Computed c-axis lattice thermal conductivities at 300 K for crystals that contain phosphorus

Below are 7 crystals that contain phosphorus. The c-axis lattice thermal conductivities at 300 K shown for them are PET-MAD-S 1.6 results from UPET 0.3.1. Keep in mind that the mean atomic mass is not computed. It is fixed by the formula.

```
crystal    structure  mean atomic mass (u)  c-axis lattice thermal conductivity at 300 K (W/(m K))
GaInSbP         P3m1                  84.3                                                       9
Ga2InSb2P       P3m1                  88.1                                                       7
Al2BP3         I-4m2                  26.3                                                      48
Ga3P2N         I-4m2                  47.5                                                      29
AlSiP            R3m                  28.7                                                      73
Al2InP3        I-4m2                  43.6                                                      21
BaLiP          P-6m2                  58.4                                                       4
```

Now compare the c-axis lattice thermal conductivity at 300 K with the mean atomic mass. Crystals whose c-axis lattice thermal conductivity at 300 K is higher mostly have a lower mean atomic mass. This is a tendency, not a strict rule. Not every pair follows this. For GaInSbP, the c-axis lattice thermal conductivity at 300 K is 9 W/(m K), above the 4 W/(m K) of BaLiP. But the mean atomic mass of GaInSbP is 84.3 u, which is higher than the 58.4 u of BaLiP. Now split the table. 3 crystals contain aluminium. Their mean c-axis lattice thermal conductivity at 300 K is 47 W/(m K). The others average 12 W/(m K).